## On the outward shift of the neighbours and defect formation energy of point defects in crystals that contain carbon

For 14 point defects in crystals that contain carbon I calculated the outward shift of the neighbours and defect formation energy with PBE, using VASP 6.6.1, and the following table sets out the results.

\begin{tabular}{lrrrr}
\hline
crystal & crystal structure & defect & mean outward shift of neighbours (Å) & defect formation energy (eV) \\
\hline
TaSiSnC & Pmm2 & Si-on-C antisite, cell of 32 atoms & 1.053 & -4.0 \\
BC2N & Pmm2 & B-on-C antisite (next to 2 C and 2 N), cell of 32 atoms & 0.049 & -1.1 \\
HfC & rock salt & C vacancy, cell of 31 atoms & 0.079 & -0.7 \\
TiTaC2 & Pmm2 & C vacancy (next to 2 Ta and 4 Ti), cell of 31 atoms & 0.128 & 0.0 \\
ZrHf4C5 & R-3m & Zr-on-Hf antisite (site 2 of 2), cell of 30 atoms & 0.014 & 0.2 \\
Hf4TiCN4 & R3m & C-on-N antisite (site 4 of 4), cell of 30 atoms & -0.023 & 1.3 \\
Ti2CN & R-3m & C-on-N antisite, cell of 28 atoms & -0.006 & 1.7 \\
Hf7TiC4N4 & Pmm2 & C vacancy (next to 4 Hf and 2 Ti), cell of 31 atoms & 0.106 & 1.9 \\
TaNbCN & R3m & Ta vacancy, cell of 27 atoms & 0.064 & 1.9 \\
TaWC & P3m1 & C vacancy, cell of 26 atoms & 0.023 & 2.0 \\
SnC & zinc blende & C vacancy, cell of 31 atoms & -0.065 & 2.5 \\
Ta2NbC3 & Immm & Nb vacancy, cell of 29 atoms & 0.036 & 3.8 \\
SiC & P3m1 & C-on-Si antisite (site 1 of 5), cell of 40 atoms & -0.184 & 4.3 \\
ZrWBC & R3m & Zr vacancy, cell of 27 atoms & -0.039 & 5.6 \\
\hline
\end{tabular}

The defect formation energy ranges from -4.0 eV for the Si-on-C antisite in TaSiSnC up to 5.6 eV for the Zr vacancy in ZrWBC. Where the defect formation energy is higher, the outward shift of the neighbours is mostly smaller. Not every pair fits. For the Nb vacancy in Ta2NbC3 and the C-on-N antisite in Hf4TiCN4 the defect formation energy is 3.8 eV and 1.3 eV, the outward shift of the neighbours 0.036 Å and -0.023 Å, so the Nb vacancy in Ta2NbC3 has the larger outward shift of the neighbours in spite of its higher defect formation energy. The defect energies refer to neutral defects, with atoms taken from or given to the pure elements.